Computed distance to the site's neighbours and change in volume per atom of selected tantalum-doped crystals

The table lists the distance to the site's neighbours and change in volume per atom of 10 tantalum-doped crystals, calculated with r2SCAN in VASP.

\begin{tabular}{lrrrr}
\hline
crystal & crystal structure & defect & mean distance to neighbours (Å) & change in volume (\%) \\
\hline
Ti3Cu & Cu3Au type & Ta-doped, cell of 32 atoms & 2.8106 & 0.2 \\
Zr3HfN4 & Pm-3m & Ta-doped, cell of 32 atoms & 2.3125 & -0.5 \\
Hf2SiGeO8 & I-4 & Ta-doped, cell of 24 atoms & 2.1684 & -0.6 \\
ReWO6 & Fm-3m & Ta-doped, cell of 32 atoms & 1.9531 & 0.9 \\
Cu & fcc & Ta-doped, cell of 27 atoms & 2.5899 & 2.8 \\
HfTiO4 & Pmc2\_1 & Ta-doped, cell of 24 atoms & 1.9241 & 0.2 \\
Bi & R-3m & Ta-doped, cell of 32 atoms & 2.9846 & -3.5 \\
ReO3 & ReO3 type & Ta-doped, cell of 32 atoms & 1.9407 & 1.3 \\
SrHfO3 & Pnma & Ta-doped, cell of 40 atoms & 2.0316 & -0.4 \\
ZnS & P6\_3mc & Ta-doped, cell of 36 atoms & 2.3922 & 1.2 \\
\hline
\end{tabular}

Within the present data, the change in volume per atom gives no clear indication of the distance to the site's neighbours.